The table below lists the elastic constant C44 and shear modulus of 10 crystals of space group P2_13, all calculated with PET-MAD-S 1.6 in UPET 0.3.1.

\begin{tabular}{lrr}
\hline
crystal & C44 (GPa) & shear modulus (GPa) \\
\hline
PtSbAs & 55.98 & 64.3 \\
RuSi & 96.67 & 69.9 \\
CoSi & 121.87 & 120.1 \\
BaPtSn & 17.80 & 16.8 \\
BaPtPb & 11.15 & 11.1 \\
PdSi & 23.85 & 21.1 \\
IrSi & 89.75 & 78.4 \\
AlRu & 80.89 & 82.1 \\
OsPb & 31.59 & 39.6 \\
BeAu & 55.49 & 53.1 \\
\hline
\end{tabular}

There is a general tendency for the shear modulus to be higher in crystals whose elastic constant C44 is higher. Exceptions exist. For RuSi, the elastic constant C44 is 96.67 GPa and the shear modulus 69.9 GPa, for AlRu they are 80.89 GPa and 82.1 GPa, so the elastic constant C44 of RuSi is higher while its shear modulus is lower. The 3 crystals that contain platinum have a mean shear modulus of 30.7 GPa. The rest average 66.3 GPa. For shear modulus, the extremes are CoSi (120.1 GPa), with the highest value, and BaPtPb (11.1 GPa), with the lowest value.